Density and formation energy for crystals of space group Cmmm that contain oxygen

Calculated density and formation energy for 13 crystals of space group Cmmm that contain oxygen are given in the table. The calculations used LDA as implemented in SIESTA 5.4.2. Unlike the other columns, the mean atomic mass is taken from the formula rather than from any calculation.

| crystal | density (g/cm³) | formation energy (eV/atom) | mean atomic mass (u) |
|---|---|---|---|
| Hf3TiO8 | 9.83 | −3.794 | 59 |
| Nb3O7F | 5.23 | −3.219 | 37 |
| TaNb3O8 | 7.10 | −3.016 | 49 |
| TiWO4 | 7.79 | −2.916 | 49 |
| ZrTi2Pb3O9 | 8.39 | −2.755 | 64 |
| NbCrO4 | 5.58 | −2.736 | 35 |
| NbWO4 | 8.48 | −2.657 | 57 |
| SiGe2SnO8 | 6.10 | −2.321 | 35 |
| TaSO | 8.60 | −2.054 | 76 |
| IrWO4 | 11.40 | −1.826 | 73 |
| IrRuO4 | 9.71 | −1.403 | 60 |
| Ru3O8 | 6.09 | −1.209 | 39 |
| GeSnSe2O2 | 6.12 | −0.765 | 64 |

On the whole, the mean atomic mass follows the density: where the density is higher, the mean atomic mass is usually higher too. Compare NbWO4 with GeSnSe2O2. The density is 8.48 g/cm³ for NbWO4 and 6.12 g/cm³ for GeSnSe2O2, so it is higher for NbWO4, yet the mean atomic mass of NbWO4, 57 u, is lower than the 64 u of GeSnSe2O2. Although its atoms are heavier, GeSnSe2O2 is the less dense of the two. The reason is its larger volume per atom, 17.2 Å³ compared with 11.1 Å³ for NbWO4, since density is mean atomic mass over volume per atom. For Ru3O8 the density is 6.09 g/cm³, and for GeSnSe2O2 it is 6.12 g/cm³, so the two are close. Their mean atomic masses, however, are 39 u and 64 u. These results say nothing about whether all the crystals can be made, and a number of them are purely hypothetical.